**Computed density and volume per atom, crystals of space group P-3m1 that contain antimony**

The table below lists the density and volume per atom of 14 crystals of space group P-3m1 that contain antimony, which we calculate with PBE in the unnamed code. The mean atomic mass is not a calculated result. It follows from the formula.

<table>
<tr><th>crystal</th><th>density (g/cm³)</th><th>mean atomic mass (u)</th><th>volume per atom (Å³)</th></tr>
<tr><td>Mg3Sb2</td><td>4.0</td><td>63</td><td>26.60</td></tr>
<tr><td>Li2Sb3</td><td>5.4</td><td>76</td><td>23.41</td></tr>
<tr><td>Ti3Sb2Se3</td><td>5.6</td><td>78</td><td>23.16</td></tr>
<tr><td>Sb3O2</td><td>6.6</td><td>79</td><td>19.98</td></tr>
<tr><td>SbSe5</td><td>5.1</td><td>86</td><td>28.06</td></tr>
<tr><td>LaAl2Sb2</td><td>5.2</td><td>87</td><td>28.13</td></tr>
<tr><td>Sb2Se5</td><td>4.9</td><td>91</td><td>30.63</td></tr>
<tr><td>Ge2Sb2Se</td><td>5.1</td><td>94</td><td>30.39</td></tr>
<tr><td>Sb2Se3</td><td>5.3</td><td>96</td><td>30.31</td></tr>
<tr><td>Ge2Sb2Te5</td><td>6.1</td><td>114</td><td>31.28</td></tr>
<tr><td>Ag2Sb3</td><td>7.5</td><td>116</td><td>25.80</td></tr>
<tr><td>In3SbTe2</td><td>6.6</td><td>120</td><td>30.25</td></tr>
<tr><td>Re2Sb3</td><td>11.7</td><td>148</td><td>20.86</td></tr>
<tr><td>Bi3Sb2</td><td>8.4</td><td>174</td><td>34.61</td></tr>
</table>

At the top of the range for density stands Re2Sb3 with 11.7 g/cm³. At the bottom stands Mg3Sb2 with 4.0 g/cm³. The table shows a tendency for mean atomic mass and density to rise together. The tendency does not hold for Sb2Se5 and Li2Sb3. With 91 u against 76 u, Sb2Se5 has the higher mean atomic mass, yet its density (4.9 g/cm³) is lower than that of Li2Sb3 (5.4 g/cm³). With a volume per atom of 30.63 Å³ against 23.41 Å³, Sb2Se5 spreads its mass over more space than Li2Sb3 does. That is why it is less dense even with the heavier atoms. PBE typically overestimates volumes slightly, so the densities it gives are slightly too low.